We report the calculated Young's modulus and density of states near the Fermi level of 12 crystals that contain titanium. All values come from PBEsol runs in VASP 6.6.1.

\begin{tabular}{lrrr}
\hline
crystal & structure & Young's modulus (GPa) & DOS within 0.2 eV of the Fermi level (states/eV per atom) \\
\hline
TiAl4Cu & I4/mmm & 111.39 & 0.948 \\
ZrTiSi2 & Pmmm & 135.03 & 0.510 \\
Ti3W5 & R32 & 137.36 & 1.098 \\
Ti2TaMo3 & Cmmm & 156.87 & 1.083 \\
Ti3Ru & Cmcm & 161.23 & 1.011 \\
Ti2RuC & P6\_3/mmc & 208.92 & 0.691 \\
TiMo3 & P2/m & 239.15 & 0.794 \\
Ti2RuSi2 & P4/mbm & 270.07 & 0.650 \\
TiSi2 & Fddd & 286.14 & 0.363 \\
ZrHfTi2N4 & Pmm2 & 394.97 & 0.273 \\
ScTi2N3 & Immm & 460.16 & 0.343 \\
TiMo2CN2 & P-6m2 & 579.35 & 0.356 \\
\hline
\end{tabular}

The highest Young's modulus belongs to TiMo2CN2 (579.35 GPa), the lowest to TiAl4Cu (111.39 GPa). In most cases, the Young's modulus is lower where the density of states near the Fermi level is higher. The trend does not hold for Ti3Ru and ZrTiSi2. Although the density of states near the Fermi level of Ti3Ru is higher (1.011 states/eV per atom versus 0.510 states/eV per atom), its Young's modulus, 161.23 GPa, is higher than that of ZrTiSi2, 135.03 GPa. A nearly equal density of states near the Fermi level does not imply a similar Young's modulus: TiSi2 and TiMo2CN2 show 0.363 states/eV per atom and 0.356 states/eV per atom, but 286.14 GPa and 579.35 GPa. Averaged over the 3 crystals that contain nitrogen, the Young's modulus is 478.16 GPa. The remaining crystals average 189.57 GPa.